**Formation energy, volume per atom and density of crystals of four elements**

The following table holds calculated values. It gives the formation energy, volume per atom and density for 13 crystals of four elements. The calculations used rev-vdW-DF2 in CP2K 2026.2. Mean atomic mass comes directly from the formula. The calculations do not produce it.

\begin{tabular}{lrrrr}
\hline
crystal & mean atomic mass (u) & formation energy (eV/atom) & volume per atom (Å³) & density (g/cm³) \\
\hline
Y2Pt2BiSb (R3m) & 150 & -1.070 & 24.9 & 10.0 \\
BaPbAsI (Pmm2) & 137 & -0.779 & 51.1 & 4.4 \\
Ge2BiAsTe5 (P3m1) & 119 & -0.140 & 30.2 & 6.5 \\
HgSbI2N (Amm2) & 118 & 0.274 & 33.9 & 5.8 \\
HfTiTe2Se2 (P3m1) & 107 & -1.087 & 26.5 & 6.7 \\
HfTaSnSe6 (P3m1) & 106 & -0.788 & 24.9 & 7.1 \\
GaInSbAs (Pmm2) & 95 & -0.141 & 29.9 & 5.3 \\
LaYGa4Rh6 (P6/mmm) & 94 & -0.769 & 17.5 & 8.9 \\
VW3Se2S6 (Imm2) & 79 & -0.909 & 18.5 & 7.1 \\
W2Mo2Si7Ge (P4mm) & 69 & -0.257 & 13.9 & 8.2 \\
SrCaAsCl (Pmmm) & 60 & -1.718 & 28.7 & 3.4 \\
SnGeSiC (P3m1) & 58 & 0.559 & 19.3 & 5.0 \\
TaSi4Ge2C3 (R3m) & 47 & 0.105 & 14.3 & 5.5 \\
\hline
\end{tabular}

The formation energy ranges from -1.718 eV/atom for SrCaAsCl to 0.559 eV/atom for SnGeSiC. Sorting these crystals by mean atomic mass gives no clear pattern in the formation energy. The mean formation energy is 0.136 eV/atom for the 3 crystals that contain silicon. It is -0.713 eV/atom for all other crystals.